### Computed minimum optical phonon frequency and mean nearest-neighbour distance of crystals that contain oxygen

The table that follows gives calculated values of minimum optical phonon frequency and mean nearest-neighbour distance for 18 crystals that contain oxygen. All calculations were run in SevenNet with SevenNet-l3i5.

| crystal | structure | min. optical phonon at Γ (cm⁻¹) | mean nearest-neighbour distance (Å) |
|---|---|---|---|
| RbYMn2O6 | P-6m2 | -279.92 | 2.0970 |
| Sc2FeRuO6 | C2/m | -248.66 | 1.9660 |
| NbVO4 | Pmmm | -167.14 | 2.0014 |
| HfWO5 | I4mm | -167.00 | 1.8963 |
| MnSbO3 | P6_3/mmc | -122.21 | 2.0546 |
| TaMoSb2O8 | I-4 | -112.37 | 1.9772 |
| TaOsSb2O8 | I-4 | -93.67 | 1.9647 |
| Mg2CoGeO4 | R3m | -83.02 | 2.1340 |
| Y6Al2O | Fm-3m | -75.10 | 2.5799 |
| NaLaTi2O6 | P4/mmm | -57.60 | 2.0999 |
| AlAgSb4O12 | P2/m | 13.38 | 2.0188 |
| Hf3SnO8 | I-42m | 22.02 | 2.0402 |
| HgPbO3 | R32 | 34.25 | 2.2431 |
| SnSiO3 | Cm | 50.95 | 1.8072 |
| KLaIrO4 | I4mm | 59.81 | 2.1385 |
| K2TaBiO6 | Amm2 | 76.84 | 2.1622 |
| LuNbSiGeO8 | I-4m2 | 112.04 | 1.7742 |
| Sc3AlO6 | R32 | 144.10 | 1.9950 |

The largest mean nearest-neighbour distance in the table, 2.5799 Å, belongs to Y6Al2O, whereas LuNbSiGeO8 has the smallest, 1.7742 Å. In this set, knowing the mean nearest-neighbour distance of a crystal says little about its minimum optical phonon frequency. Consider Sc2FeRuO6 and Sc3AlO6. Their mean nearest-neighbour distance is practically the same, 1.9660 Å against 1.9950 Å, but their minimum optical phonon frequency is not, at -248.66 cm⁻¹ against 144.10 cm⁻¹. Negative values in this table are the conventional way of reporting imaginary phonon frequencies. Wherever one appears, the structure in this form is not stable.